Computed defect formation energy, outward shift of the neighbours and maximum shift of a host atom of arsenic vacancies

The defect formation energy, outward shift of the neighbours and maximum shift of a host atom shown in the table for 9 arsenic vacancies are not measured but computed, using PBE as implemented in VASP.

```
crystal      crystal structure                                                                  defect  defect formation energy (eV)  mean outward shift of neighbours (Å)  max. shift of a host atom (Å)
ZrAs                 rock salt                                            As vacancy, cell of 31 atoms                          0.42                                 0.115                          0.115
WMoAsP3                     Cm                                            As vacancy, cell of 35 atoms                          1.35                                −0.046                          0.197
GaInAs2                   P3m1                             As vacancy (next to 4 In), cell of 31 atoms                          2.02                                −0.064                          0.617
AlGa3Sb2As2               Pmm2                    As vacancy (next to 2 Al and 2 Ga), cell of 31 atoms                          3.03                                −0.190                          0.633
Al2AsP                    P3m1  As vacancy, +1.2% biaxial strain in the (0001) plane, cell of 35 atoms                          4.03                                −0.191                          0.291
GaAs               zinc blende                                            As vacancy, cell of 31 atoms                          3.23                                −0.220                          0.220
Ga3As2P                   P3m1                              As vacancy (site 1 of 4), cell of 35 atoms                          2.91                                −0.243                          0.383
Al6GaAs7                   R3m                              As vacancy (site 6 of 7), cell of 41 atoms                          3.94                                −0.276                          0.456
Al4Sb2AsP                  R3m                                            As vacancy, cell of 31 atoms                          3.57                                −0.300                          1.023
```

The two ends of the table in outward shift of the neighbours are the As vacancy in ZrAs, with 0.115 Å, and the As vacancy in Al4Sb2AsP, with −0.300 Å, the former having the largest outward shift of the neighbours and the latter the smallest outward shift of the neighbours. As a tendency, the crystals whose outward shift of the neighbours is larger show a lower defect formation energy, even if a few do not fit.

Compare the As vacancy in Al2AsP with the As vacancy in Ga3As2P: the As vacancy in Al2AsP has the larger outward shift of the neighbours, −0.191 Å against −0.243 Å, while its defect formation energy of 4.03 eV is higher than the 2.91 eV of the As vacancy in Ga3As2P. If we separate out the 4 crystals that contain aluminium, their mean outward shift of the neighbours is −0.239 Å, while the others average −0.092 Å. All defects are taken to be neutral, and the energies are given for atoms exchanged with the pure elements.